**A table of crystals that contain tin: formation energy and volume per atom**

The table below lists the formation energy and volume per atom of 13 crystals that contain tin, all calculated with PBEsol in SIESTA.

```
crystal,structure,formation energy (eV/atom),volume per atom (Å³)
GeSn2C,P3m1,0.6814,22.33
Ge4Sn2Pb3C,R3m,0.4819,28.39
Ge5SnPb4,I-4m2,0.2262,31.68
In3Cu4Sn,Pmm2,0.0620,17.62
Ni2CuAgSn4,P2/m,-0.0489,18.43
Nb6AlSn,Pm-3,-0.1797,17.72
ZnSn2Te3,P-3m1,-0.2309,28.61
In3Au2Pd2Sn,Amm2,-0.3310,19.50
BaSn5,P6/mmm,-0.4028,29.65
SnPb4Te2S3,C2/m,-0.5001,28.62
Sn7Se5S2,R-3m,-0.5039,26.26
Ti2MoSnS8,C2/m,-0.9670,20.11
SiSn3O8,R-3,-1.8018,10.35
```

Plotting the formation energy against the volume per atom for these crystals would give a scatter with no clear trend. Ge5SnPb4 has the largest volume per atom in the table, 31.68 Å³, and SiSn3O8 the smallest volume per atom, 10.35 Å³.